Calculated maximum shift of a host atom and outward shift of the neighbours of point defects in crystals that contain silicon

Listed below are 7 point defects in crystals that contain silicon with their maximum shift of a host atom and outward shift of the neighbours, as computed with PBEsol in GPAW.

```
crystal   crystal structure                                                            defect  max. shift of a host atom (Å)  mean outward shift of neighbours (Å)
Cr2WSi6                C222                                       W vacancy, cell of 35 atoms                           0.14                                 -0.09
Si4SnC5               I-4m2                  Si-on-C antisite (site 2 of 3), cell of 50 atoms                           0.27                                  0.27
TaWSi4                 Cmmm  Ta-on-Si antisite (next to 5 Si, 2 Ta and 3 W), cell of 36 atoms                           0.07                                  0.05
TiSi3C4                Pmm2                        Si vacancy (site 2 of 2), cell of 31 atoms                           0.67                                 -0.11
Si4Ge5Sn               Imm2                        Si vacancy (site 2 of 2), cell of 29 atoms                           0.66                                 -0.35
Si3Ge                  P2/m                       Si vacancy (next to 4 Si), cell of 31 atoms                           2.11                                 -0.58
Si3Ge3N8                P-6                               Ge-on-Si antisite, cell of 28 atoms                           0.09                                  0.08
```

- The largest and smallest values of the outward shift of the neighbours are those of the Si-on-C antisite in Si4SnC5 (0.27 Å) and the Si vacancy in Si3Ge (-0.58 Å).
- The table shows a tendency for the maximum shift of a host atom and the outward shift of the neighbours to vary in opposite directions.
- The Si-on-C antisite in Si4SnC5 departs from this tendency: its maximum shift of a host atom is larger than that of the Ta-on-Si antisite in TaWSi4 (0.27 Å against 0.07 Å), yet its outward shift of the neighbours is larger (0.27 Å against 0.05 Å).
- The mean outward shift of the neighbours is -0.28 Å for the 3 crystals that contain germanium and 0.03 Å for the rest.